**Mean nearest-neighbour distance and electron affinity of films with (110) faces: calculated values**

Listed below are 10 films with (110) faces together with their mean nearest-neighbour distance and electron affinity. These quantities were computed with r2SCAN, and the calculations were run in VASP.

| crystal | crystal structure | film | mean nearest-neighbour distance (Å) | electron affinity (eV) |
|---|---|---|---|---|
| Cd3TeSe2(110) | Cmc2_1 | 8.7 Å | 2.631 | 3.998 |
| HfSnS4(110) | Imma | 10.4 Å | 2.447 | 5.027 |
| TlCuSe2(110) | I-42d | 6.2 Å | 2.410 | 4.763 |
| LuPO4(110) | I4_1/amd | 4.8 Å | 1.655 | 2.878 |
| Rb2SiF6(110) | Fm-3m | 9.1 Å | 1.968 | 0.888 |
| LaVO4(110) | I4_1/amd | 5.3 Å | 1.825 | 3.700 |
| Al2InN3(110) | Cmc2_1 | 9.8 Å | 1.893 | 3.512 |
| Ge3C2(110) | Imm2 | 11.4 Å | 2.023 | 4.485 |
| Zn2CdO3(110) | Cmc2_1 | 10.1 Å | 1.972 | 4.708 |
| NaNO2(110) | Imm2 | 12.1 Å | 1.548 | 3.202 |

The table shows a tendency for the electron affinity to increase along with the mean nearest-neighbour distance, such that crystals with a larger mean nearest-neighbour distance mostly have a larger electron affinity. One deviation concerns Cd3TeSe2(110) and TlCuSe2(110). The mean nearest-neighbour distance is larger for Cd3TeSe2(110), at 2.631 Å against 2.410 Å, but the electron affinity of Cd3TeSe2(110), 3.998 eV, is smaller than that of TlCuSe2(110), 4.763 eV.